I calculated the mean nearest-neighbour distance, density and formation energy for 16 crystals of space group Cmm2 with LDA, using CP2K, and list the results below. The mean atomic mass is not a calculated result but follows directly from the formula.

<table>
<tr><th>crystal</th><th>mean nearest-neighbour distance (Å)</th><th>density (g/cm³)</th><th>mean atomic mass (u)</th><th>formation energy (eV/atom)</th></tr>
<tr><td>Ge2Sn3C3</td><td>1.973</td><td>6.3</td><td>67.18</td><td>0.764</td></tr>
<tr><td>GaB3Sb2P2</td><td>2.121</td><td>5.2</td><td>50.95</td><td>0.167</td></tr>
<tr><td>Si5Sn2C</td><td>2.185</td><td>4.1</td><td>48.73</td><td>0.357</td></tr>
<tr><td>Si2Ge3Sn2C</td><td>2.214</td><td>5.3</td><td>65.44</td><td>0.278</td></tr>
<tr><td>Si2Ge3Pb2C</td><td>2.236</td><td>6.8</td><td>87.56</td><td>0.420</td></tr>
<tr><td>Cu3AsSe2S2</td><td>2.272</td><td>5.3</td><td>60.95</td><td>-0.230</td></tr>
<tr><td>Al7CoCu4</td><td>2.384</td><td>5.2</td><td>41.83</td><td>-0.142</td></tr>
<tr><td>Si5GeSn2</td><td>2.416</td><td>4.1</td><td>56.31</td><td>0.102</td></tr>
<tr><td>AlGaIn2As2P2</td><td>2.432</td><td>4.8</td><td>67.27</td><td>-0.319</td></tr>
<tr><td>Si5Sn2Pb</td><td>2.454</td><td>5.0</td><td>73.13</td><td>0.194</td></tr>
<tr><td>AlIn3As2P2</td><td>2.457</td><td>4.9</td><td>72.90</td><td>-0.289</td></tr>
<tr><td>Al3GaSb2As2</td><td>2.507</td><td>4.5</td><td>68.00</td><td>-0.286</td></tr>
<tr><td>Ga2In2Sb3P</td><td>2.542</td><td>5.6</td><td>95.67</td><td>-0.124</td></tr>
<tr><td>ZnSn5Se6</td><td>2.748</td><td>6.2</td><td>94.40</td><td>-0.248</td></tr>
<tr><td>MgSn5Se6</td><td>2.784</td><td>5.9</td><td>90.97</td><td>-0.330</td></tr>
<tr><td>CdSn5Se6</td><td>2.816</td><td>6.3</td><td>98.32</td><td>-0.238</td></tr>
</table>

On the whole, the mean nearest-neighbour distance falls as the formation energy rises, though not for every pair. Si5Sn2Pb goes against this. Its formation energy is higher than that of Cu3AsSe2S2 (0.194 eV/atom against -0.230 eV/atom), yet its mean nearest-neighbour distance is larger (2.454 Å against 2.272 Å). I see the same kind of exception when comparing Ga2In2Sb3P with AlGaIn2As2P2. The formation energy of Ga2In2Sb3P is higher, -0.124 eV/atom against -0.319 eV/atom, yet the mean nearest-neighbour distance of Ga2In2Sb3P is larger, 2.542 Å against 2.432 Å for AlGaIn2As2P2. I find the largest value of formation energy for Ge2Sn3C3, 0.764 eV/atom, and the smallest for MgSn5Se6, -0.330 eV/atom.

I expect the volumes from LDA to be slightly too small and the densities therefore slightly too high.